## Calculated density and Fermi velocity of crystals of two elements

For 13 crystals of two elements, the table gives the density and Fermi velocity. The calculations used PBEsol as implemented in GPAW 26.7.0.

| crystal | density (g/cm³) | mean Fermi velocity (×10⁵ m/s) |
|---|---|---|
| CaS3 (Pmm2) | 2.72 | 13.45 |
| ScS (NiAs type) | 3.68 | 4.08 |
| NiSe (zinc blende) | 6.32 | 5.46 |
| NiSe (wurtzite) | 6.39 | 3.64 |
| HfTi3 (P-6m2) | 7.42 | 2.51 |
| RuSi (rock salt) | 7.55 | 3.65 |
| NbV (CsCl type) | 7.80 | 4.18 |
| InCd3 (Immm) | 8.42 | 12.59 |
| LaPd2 (P6/mmm) | 8.92 | 4.15 |
| PdGe (I-4m2) | 8.94 | 6.51 |
| GaPb (C2/m) | 9.58 | 11.35 |
| TaCu (CsCl type) | 13.81 | 3.72 |
| CuAu2 (P-3m1) | 16.23 | 11.47 |

The density is highest for CuAu2 and lowest for CaS3. Across the table, the density does not predict the Fermi velocity in any clear way.